For each of 9 films with (11-20) faces, the table gives the mean nearest-neighbour distance and surface energy as calculated with PET-MAD-S 1.6 in UPET.

```
crystal            crystal structure    film  mean nearest-neighbour distance (Å)  surface energy (J/m²)
SiC2(11-20)                    P-3m1   7.3 Å                                 1.59                  1.879
HfMoN2(11-20)                  P-6m2   8.9 Å                                 2.12                  2.516
Al5SbAs3P(11-20)                 R3m   4.0 Å                                 2.39                  0.622
Al2CS(11-20)                     R3m  10.4 Å                                 2.00                  1.279
ZnSiN2(11-20)                    R3m   4.6 Å                                 1.74                  1.517
Al4InAs3P2(11-20)                R3m   8.0 Å                                 2.40                  0.773
MgZnTe2(11-20)                  P3m1  13.4 Å                                 2.66                  0.304
ZrSiC2(11-20)                    R3m   9.9 Å                                 1.93                  1.190
Na2Li2TeSe(11-20)                R3m  11.8 Å                                 2.74                  0.301
```

Where the surface energy is higher, the mean nearest-neighbour distance is mostly smaller. An exception to this is HfMoN2(11-20). Its surface energy (2.516 J/m²) is higher than that of ZnSiN2(11-20) (1.517 J/m²), yet its mean nearest-neighbour distance (2.12 Å) is larger than the 1.74 Å of ZnSiN2(11-20).